# Films with (001) faces: mean nearest-neighbour distance and surface energy

This section collects mean nearest-neighbour distance and surface energy for 12 films with (001) faces. All values are my own MEAM results from LAMMPS.

| crystal | crystal structure | film | mean nearest-neighbour distance (Å) | surface energy (J/m²) |
|---|---|---|---|---|
| AlPt(001) | P2_13 | 9.8 Å | 2.498 | 1.40 |
| CoPt(001) | C2/m | 17.7 Å | 2.593 | 2.48 |
| Rh(001) | fcc | 9.6 Å | 2.687 | 2.91 |
| TiPt8(001) | I4/mmm | 3.9 Å | 2.689 | 2.50 |
| Li(001) | fcc | 19.4 Å | 3.089 | 0.41 |
| Ir(001) | fcc | 21.1 Å | 2.715 | 2.91 |
| Ni(001) | fcc | 5.2 Å | 2.469 | 1.94 |
| Pt2Mo(001) | Immm | 8.4 Å | 2.692 | 2.64 |
| Pt(001) | fcc | 4.0 Å | 2.704 | 2.25 |
| Pd(001) | fcc | 17.4 Å | 2.737 | 1.73 |
| Fe(001) | bcc | 4.2 Å | 2.484 | 2.53 |
| Ti2Pd3(001) | Cmcm | 9.1 Å | 2.657 | 2.05 |

At the top end of mean nearest-neighbour distance is Li(001) with 3.089 Å. At the bottom end is Ni(001) with 2.469 Å. I see no clear relation between surface energy and mean nearest-neighbour distance in this table.